**Calculated effective hole mass, formation energy, maximum zone-centre phonon frequency without LO shift and effective electron mass for crystals that contain scandium**

The table lists the effective hole mass, formation energy, maximum zone-centre phonon frequency without LO shift and effective electron mass of 13 crystals that contain scandium, calculated with r2SCAN in the unnamed code.

```
crystal,structure,hole mass (mₑ),formation energy (eV/atom),"max. phonon at Γ, no LO shift (cm⁻¹)",electron mass (mₑ)
Sc3Al2N5,I4/mmm,0.3,-1.74,817.9,0.260
Sc4AlN5,I4/mmm,0.4,-1.97,792.3,0.247
Sc4GaN5,I4/mmm,0.4,-1.76,723.9,0.262
Sc4AlN5,C2/m,0.4,-1.97,672.6,0.296
Sc2AlIn2N5,R3m,0.6,-1.04,678.8,0.637
Y2ScGaN4,R-3m,0.6,-1.49,620.1,0.345
Sc2Al2InN5,C2/m,0.6,-1.31,727.1,0.585
ScInO3,R-3c,0.8,-2.70,651.8,0.369
ScAlO3,R-3c,0.9,-3.48,771.2,2.243
Li2ScAlO4,P-3m1,1.1,-2.84,954.4,0.508
YScAl2O6,Imm2,1.2,-3.55,777.1,1.458
LiScO2,P4_12_12,4.9,-3.08,703.6,0.622
LuScV2O8,I-4m2,5.3,-3.19,940.2,1.134
```

LuScV2O8 tops the table in effective hole mass with 5.3 mₑ, while Sc3Al2N5 is at the bottom with 0.3 mₑ. A larger effective electron mass tends to go with a larger effective hole mass.

Compare Sc2AlIn2N5 and Li2ScAlO4: the effective electron mass of Sc2AlIn2N5 is larger (0.637 mₑ against 0.508 mₑ), but its effective hole mass is smaller (0.6 mₑ against 1.1 mₑ). Of the crystals, 6 contain oxygen. Their mean effective hole mass is 2.4 mₑ, against 0.5 mₑ for the others.